### Crystals of space group R3m, calculated isotopically pure lattice thermal conductivity at 300 K, bulk modulus and elastic constant C11

Listed: isotopically pure lattice thermal conductivity at 300 K, bulk modulus and elastic constant C11 of 6 crystals of space group R3m. All values were calculated with PET-OMat-S+D3(BJ) in UPET 0.3.1.

```
crystal    lattice thermal conductivity at 300 K, single isotopes (W/(m K))  bulk modulus (GPa)  C11 (GPa)
Ga4In3P7                                                               29.1               72.36     127.06
Zn2BeS3                                                                23.2               81.09     132.69
Al7Sb3As4                                                              21.6               62.86     110.69
Ga4In3As7                                                              11.7               59.48     102.71
Zn3CdSeS3                                                              11.1               67.78     111.43
InSe                                                                    6.8               28.07      63.80
```

The order by the bulk modulus and the order by the elastic constant C11 agree without exception. A mean bulk modulus of 53.30 GPa is found for the 3 crystals that contain indium, against 70.58 GPa for the rest.